**Mean nearest-neighbour distance and density of crystals that contain niobium**

The table that follows gathers 19 crystals that contain niobium together with their mean nearest-neighbour distance and density. The values are not measured but calculated, with PBE as implemented in GPAW. The column of mean atomic masses stands apart from the others: its values follow from the composition alone.

```
crystal,structure,mean atomic mass (u),mean nearest-neighbour distance (Å),density (g/cm³)
Na3NbO8,I-42m,24.2,1.764,3.1
Na2NbZnO4,P-6m2,33.5,2.034,3.9
LiNbS2,P6_3/mmc,41.0,2.516,4.3
NbAl2,I4/mmm,49.0,2.754,4.9
NbMoN2,R-3m,54.2,2.185,8.6
NbMoN2,P-3m1,54.2,2.198,8.6
NbRuN2,P3m1,55.5,1.984,7.3
Ba3Nb2CdO9,P-3m1,56.9,2.187,6.3
NbAl,R-3m,59.9,2.891,5.7
TaNb4C4N,Amm2,61.5,2.255,8.9
Nb3WSi4,Pm,71.9,2.539,7.8
Nb2BiAsS4,P-3m1,74.7,2.538,6.0
NbWCN,P3m1,75.7,2.200,11.7
Sr4ScNbSe8,C2/m,80.0,2.735,4.5
Nb2Co3Mo3,Amm2,81.3,2.583,9.3
Nb2GeSe,Imm2,84.4,2.632,7.9
Nb3Zn,Pmm2,86.0,2.683,8.2
NbWMo,Cmcm,124.2,2.743,12.5
NbW2,I4/mmm,153.5,2.769,15.3
```

On the whole, crystals with a higher density also have a higher mean atomic mass, although the rule is not without exceptions. Consider NbMoN2 (R-3m) and Sr4ScNbSe8. The density is 8.6 g/cm³ for NbMoN2 (R-3m) and 4.5 g/cm³ for Sr4ScNbSe8, so NbMoN2 (R-3m) has the higher density. Its mean atomic mass, however, is lower: 54.2 u, as against 80.0 u. Although its atoms are heavier, Sr4ScNbSe8 is the less dense of the two because they take up more room, with a volume per atom of 29.25 Å³ against 10.44 Å³ for NbMoN2 (R-3m). I find another exception in NbMoN2 (P-3m1) and Nb2BiAsS4. With a density of 8.6 g/cm³, NbMoN2 (P-3m1) exceeds Nb2BiAsS4 (6.0 g/cm³), but the mean atomic mass of NbMoN2 (P-3m1), 54.2 u, is lower than the 74.7 u found for Nb2BiAsS4. Despite its heavier atoms, Nb2BiAsS4 is less dense than NbMoN2 (P-3m1). The reason is the volume per atom, 20.77 Å³ for Nb2BiAsS4 and 10.41 Å³ for NbMoN2 (P-3m1). Of the crystals in the table, NbW2 has the highest density, 15.3 g/cm³, and Na3NbO8 the lowest, 3.1 g/cm³. The 4 crystals that contain tungsten have a mean density of 11.8 g/cm³, the others one of 6.5 g/cm³.